**Calculated band gaps for crystals that contain barium**

For 13 crystals that contain barium, the band gaps given below were calculated with r2SCAN using GPAW. The mean atomic mass was obtained from the chemical formula rather than from the calculations.

| crystal | structure | band gap (eV) | mean atomic mass (u) |
|---|---|---|---|
| Ba4Bi3 | I-43d | 0.0 | 168.04 |
| BaPdAs | P-6m2 | 0.0 | 106.22 |
| Ba2HI2F | P2_1/m | 4.0 | 91.41 |
| Ba2BiSbO6 | C2/m | 2.3 | 70.14 |
| Ba2HfTiO6 | Amm2 | 3.1 | 59.70 |
| Ba4Zr3TiO12 | P4/mmm | 2.2 | 53.14 |
| BaSr3Zr2O8 | Amm2 | 3.8 | 50.76 |
| BaLi2 | P6/mmm | 0.0 | 50.40 |
| Ba3ZrTi2O9 | Cmm2 | 2.6 | 49.53 |
| BaAl2PbO6 | P4/mmm | 0.0 | 49.45 |
| BaCaNb2O6 | P4/mmm | 0.0 | 45.92 |
| BaCaZrTiO6 | P4mm | 2.0 | 41.25 |
| BaCaFeH6 | F-43m | 1.8 | 26.59 |

The band gap and the mean atomic mass vary here without a clear connection. Averaged over the 4 crystals that contain zirconium, the band gap is 2.6 eV. For the remaining crystals the mean is 1.2 eV.